# Density, Debye temperature, bulk modulus and band gap of crystals of space group P-4m2

VASP calculations with AM05 gave the density, Debye temperature, bulk modulus and band gap of the 7 crystals of space group P-4m2 tabulated below.

| crystal | density (g/cm³) | elastic Debye temperature (K) | bulk modulus (GPa) | band gap (eV) |
|---|---|---|---|---|
| Cd2SeS | 5.214 | 205 | 54.04 | 0.8 |
| Mg2SeS | 2.704 | 291 | 51.06 | 2.8 |
| Hg2SeS | 7.730 | 159 | 52.06 | 0.0 |
| Zn2SeS | 4.794 | 310 | 68.34 | 1.6 |
| InAlN2 | 5.519 | 538 | 164.59 | 1.2 |
| Zn2SO | 4.857 | 368 | 99.99 | 0.6 |
| B2SbAs | 5.771 | 551 | 119.14 | 0.8 |

- Crystals with a higher Debye temperature mostly have a higher bulk modulus.
- Against this, Mg2SeS has a higher Debye temperature than Cd2SeS (291 K against 205 K) but a lower bulk modulus (51.06 GPa against 54.04 GPa).
- The Debye temperature averages 241 K among the 4 crystals that contain selenium and 486 K among the others.
- Down the group, the Debye temperature decreases step by step: Zn2SeS 310 K, Cd2SeS 205 K, Hg2SeS 159 K.
- The Debye temperature ranges from 159 K for Hg2SeS to 551 K for B2SbAs.

Measured band gaps are usually larger than those calculated with AM05.